What follows is a table of shear modulus and mean nearest-neighbour distance for 14 crystals of four elements, computed with UPET at the PET-OMAD-S level. The column with the mean atomic mass is taken from the formula of each crystal rather than from the calculations.

| crystal | structure | shear modulus (GPa) | mean nearest-neighbour distance (Å) | mean atomic mass (u) |
|---|---|---|---|---|
| Cs2AlInCl6 | Fm-3m | 9.5 | 2.68 | 62.0 |
| CdHg4Te4Se | R3m | 11.9 | 2.77 | 150.4 |
| MgCd3Te2S2 | R3m | 14.5 | 2.60 | 85.1 |
| Sc2Sb2Te5Se | Cm | 16.4 | 2.84 | 105.0 |
| Ge3Sn2Te2Se3 | R3m | 19.8 | 2.82 | 94.7 |
| Zn2Cd3Se2S3 | Cm | 21.1 | 2.43 | 72.2 |
| GaSb3As3P | Pmm2 | 26.8 | 2.58 | 86.3 |
| NaLiSc2Se4 | P4/mmm | 37.7 | 2.67 | 54.5 |
| Ga4SbAsP2 | I-42m | 39.3 | 2.42 | 67.2 |
| Mg2ZnGeS4 | P4mm | 47.0 | 2.56 | 39.4 |
| Ti2NbVSi4 | Pmmm | 50.2 | 2.53 | 44.0 |
| ScAl2InN4 | P3m1 | 64.7 | 1.96 | 33.7 |
| Sc3Ga2InN6 | C2/m | 97.5 | 2.17 | 39.4 |
| YSc4Al2N7 | C2/m | 139.8 | 2.15 | 30.1 |

Across the table, crystals with a larger mean nearest-neighbour distance tend to have a lower shear modulus, although the trend is not strict. An example that runs the other way is Sc2Sb2Te5Se, whose mean nearest-neighbour distance of 2.84 Å is larger than the 2.68 Å of Cs2AlInCl6, while its shear modulus, 16.4 GPa, is higher than the 9.5 GPa found for Cs2AlInCl6. Of all entries, YSc4Al2N7 has the highest shear modulus, at 139.8 GPa, while Cs2AlInCl6 has the lowest shear modulus, at 9.5 GPa.